# Calculated values: volume per atom and formation energy of crystals of space group I4/mcm

Below, 15 crystals of space group I4/mcm with their volume per atom and formation energy, each value calculated at the PBE level in VASP 6.6.1. The densities here are from PBE, which usually gives slightly too large volumes and therefore slightly too low densities.

\begin{tabular}{lrr}
\hline
crystal & volume per atom (Å³) & formation energy (eV/atom) \\
\hline
Sr5Ge3H & 29.23 & -0.563 \\
LaCo8Si5 & 12.46 & -0.511 \\
Er5InNi2 & 23.99 & -0.377 \\
LaMn9Si4 & 13.00 & -0.374 \\
MnNi4SiB2 & 9.76 & -0.290 \\
Mo5Si3 & 14.60 & -0.266 \\
LaGa4Fe9B & 13.76 & -0.215 \\
NdFeSn4 & 24.94 & -0.209 \\
DyFe9Ge4 & 13.61 & -0.187 \\
LiNiSn4 & 21.30 & -0.175 \\
KIn2Ni4 & 18.10 & 0.020 \\
ZnSnTe2 & 28.74 & 0.067 \\
KCo4Ge2 & 15.41 & 0.077 \\
Cd5Ge3H & 20.61 & 0.233 \\
MgHg2N2 & 17.55 & 1.230 \\
\hline
\end{tabular}

The formation energy of MgHg2N2 is the highest in the set (1.230 eV/atom), and that of Sr5Ge3H is the lowest (-0.563 eV/atom). I see no consistent connection between volume per atom and formation energy in these data.